The table below collects the maximum shift of a host atom and outward shift of the neighbours of 9 germanium vacancies in crystals that contain tin, all of them calculated with GFN1-xTB in tblite 0.8.0.

| crystal | crystal structure | defect | max. shift of a host atom (Å) | mean outward shift of neighbours (Å) |
|---|---|---|---|---|
| Ge3Sn | P3m1 | Ge vacancy (next to 4 Ge), cell of 35 atoms | 2.7 | -0.67 |
| Si3Ge3Sn2 | Cm | Ge vacancy (next to 2 Ge and 2 Si), cell of 31 atoms | 2.3 | -0.62 |
| SiGe2Sn3 | P3m1 | Ge vacancy (next to 1 Ge and 3 Si), cell of 23 atoms | 2.1 | -0.60 |
| Si4Ge5Sn2C | Cm | Ge vacancy (site 2 of 5), cell of 23 atoms | 1.6 | -0.49 |
| Si6GeSn | Pm | Ge vacancy, cell of 31 atoms | 1.3 | -0.46 |
| SiGe6Sn5 | P31m | Ge vacancy (site 1 of 3), cell of 35 atoms | 0.6 | -0.36 |
| Ge4SnC3 | P3m1 | Ge vacancy (site 4 of 4), cell of 31 atoms | 0.3 | 0.33 |
| Si3Ge6Sn | R3m | Ge vacancy (site 4 of 6), cell of 29 atoms | 0.2 | -0.11 |
| SiGe4Sn | Imm2 | Ge vacancy (site 2 of 4), cell of 29 atoms | 0.1 | -0.07 |

The maximum shift of a host atom and the outward shift of the neighbours tend to run in opposite directions: where the maximum shift of a host atom is larger, the outward shift of the neighbours is mostly smaller. Compare the Ge vacancy in Ge4SnC3 and the Ge vacancy in Si3Ge6Sn. Although the maximum shift of a host atom of the Ge vacancy in Ge4SnC3 is larger (0.3 Å against 0.2 Å), its outward shift of the neighbours (0.33 Å) is larger than the -0.11 Å of the Ge vacancy in Si3Ge6Sn. The outward shifts of the neighbours range from -0.67 Å for the Ge vacancy in Ge3Sn up to 0.33 Å for the Ge vacancy in Ge4SnC3.